This table holds calculated electron affinity and minimum direct gap for 12 films with (100) faces that contain phosphorus. The method is HSE06@PBE, the program GPAW 26.7.0. Before these calculations, all structures had been relaxed with PBE.

| crystal | crystal structure | film | electron affinity (eV) | minimum direct gap (eV) |
|---|---|---|---|---|
| In3SbAsP(100) | – | 9 Å, As at the surface | 3.95 | 1.06 |
| Sr2ZnCdP2F2(100) | – | 8 Å, Cd at the surface | 2.91 | 1.09 |
| GaInAsP(100) | Pmn2_1 | 6.2 Å | 4.40 | 1.15 |
| Al4GaAs2P3(100) | Imm2 | 5.9 Å | 4.86 | 1.25 |
| Ga3SbAsP(100) | Imm2 | 8.2 Å | 3.74 | 1.25 |
| In5AsP4(100) | Imm2 | 6.4 Å | 4.32 | 1.42 |
| AlGa2SbP2(100) | I-4m2 | 8.1 Å | 3.80 | 1.46 |
| Al6Sb2AsP3(100) | C2 | 12.3 Å | 4.09 | 1.52 |
| AlIn4P5(100) | I-4 | 18.5 Å | 3.11 | 1.71 |
| BaZnPF(100) | P4/nmm | 4.2 Å | 2.63 | 1.94 |
| GaInP2(100) | Pmn2_1 | 6.1 Å | 4.12 | 2.19 |
| Al2InAs2P(100) | Imm2 | 8.2 Å | 3.79 | 2.24 |

Al4GaAs2P3(100) has the largest electron affinity, 4.86 eV, and BaZnPF(100) the smallest, 2.63 eV. In this table, electron affinity and minimum direct gap show no clear relation. The electron affinity hardly differs between Ga3SbAsP(100) (3.74 eV) and Al2InAs2P(100) (3.79 eV), while the minimum direct gap does (1.25 eV against 2.24 eV).